Calculated degree of spin polarisation near the Fermi level and maximum atomic spin moment for crystals of space group Fm-3m

Each of the 9 crystals of space group Fm-3m in the table was calculated with PBEsol in FLEUR, and the table gives the resulting degree of spin polarisation near the Fermi level and maximum atomic spin moment. The crystal structures used here had been relaxed beforehand with r2SCAN.

```
crystal    degree of spin polarisation (%)  max. spin moment of an atom (μB)
Sr2FeBiO6                             9.85                              3.54
Sr2FeSnO6                            31.21                              2.99
Fe7Ru                                31.37                              2.78
Sr2FeRuO6                            49.09                              3.50
Fe7Co                                63.70                              2.62
TiSnH6                               94.79                              1.09
Sr2HfFeO6                           100.00                              1.64
Cs2NaVCl6                           100.00                              1.80
Sr2ZrFeO6                           100.00                              1.66
```

The largest maximum atomic spin moment in the table belongs to Sr2FeBiO6 (3.54 μB), the smallest to TiSnH6 (1.09 μB). On the whole, maximum atomic spin moment and degree of spin polarisation near the Fermi level move in opposite directions here: where the maximum atomic spin moment is larger, the degree of spin polarisation near the Fermi level is mostly lower. A departure from this pattern is seen for Cs2NaVCl6 and TiSnH6. Their maximum atomic spin moments are 1.80 μB and 1.09 μB, so Cs2NaVCl6 has the larger maximum atomic spin moment, but the degrees of spin polarisation near the Fermi level are 100.00 % and 94.79 %, so the degree of spin polarisation near the Fermi level of Cs2NaVCl6 is higher. Although the maximum atomic spin moment of Sr2FeBiO6 (3.54 μB) is close to that of Sr2FeRuO6 (3.50 μB), the two differ noticeably in degree of spin polarisation near the Fermi level, with 9.85 % against 49.09 %.